The table lists the band gap on the k-point mesh and net spin moment per atom of 7 crystals of space group Cmcm, calculated with r2SCAN in VASP 6.6.1. All calculations start from structures relaxed with PBE+U. A gap below 0.1 eV counts as zero. Mean atomic masses come directly from the formulas, not from the calculations.

| crystal | mean atomic mass (u) | gap on the k-point mesh (eV) | net moment per atom (μB) |
|---|---|---|---|
| NaVCoO4 | 28 | 0.00 | 0.000 |
| Na3MnPdO4 | 33 | 1.33 | 0.000 |
| V2AlF9 | 25 | 0.84 | 0.000 |
| SrVGe2O7 | 36 | 1.59 | 0.091 |
| KNaVF5 | 26 | 1.19 | 0.250 |
| CsKMnF6 | 38 | 3.25 | 0.334 |
| BaMn2O4 | 44 | 0.00 | 1.143 |

The net spin moment per atom mostly follows the mean atomic mass. A crystal whose mean atomic mass is higher usually also has a larger net spin moment per atom. An exception appears with Na3MnPdO4, whose mean atomic mass of 33 u exceeds that of KNaVF5 (26 u). Its net spin moment per atom, 0.000 μB, is nevertheless smaller than that of KNaVF5, 0.250 μB. Crystals that contain vanadium (4 of them) average 0.085 μB in net spin moment per atom, compared with 0.492 μB for the remaining entries.